Crystals with the fcc structure: calculated elastic constant C12, transverse speed of sound and lattice parameter a

This table gathers calculated values of the elastic constant C12, transverse speed of sound and lattice parameter a for 12 crystals with the fcc structure. All of them come from PET-MAD-S 1.6 calculations run in UPET 0.3.1.

| crystal | C12 (GPa) | transverse speed of sound (km/s) | a (Å) |
|---|---|---|---|
| Ca | 15 | 2.647 | 5.567 |
| Y | 28 | 1.987 | 5.106 |
| Zr | 71 | 1.604 | 4.555 |
| Mg | 34 | 2.996 | 4.508 |
| Au | 107 | 1.097 | 4.146 |
| Ti | 82 | 2.123 | 4.139 |
| Al | 68 | 3.334 | 3.994 |
| Pt | 201 | 1.171 | 3.951 |
| Pd | 162 | 1.813 | 3.905 |
| Re | 185 | 3.027 | 3.892 |
| Ru | 192 | 3.518 | 3.788 |
| Cu | 116 | 2.193 | 3.579 |

Of the crystals in the table, Ca has the largest lattice parameter a, at 5.567 Å, and Cu the smallest lattice parameter a, at 3.579 Å. Comparing the columns shows that a smaller lattice parameter a mostly accompanies a higher elastic constant C12, even if the pattern has exceptions. A counterexample appears with Pt and Cu: with 201 GPa against 116 GPa, Pt has the higher elastic constant C12, and still its lattice parameter a is larger, at 3.951 Å compared with 3.579 Å.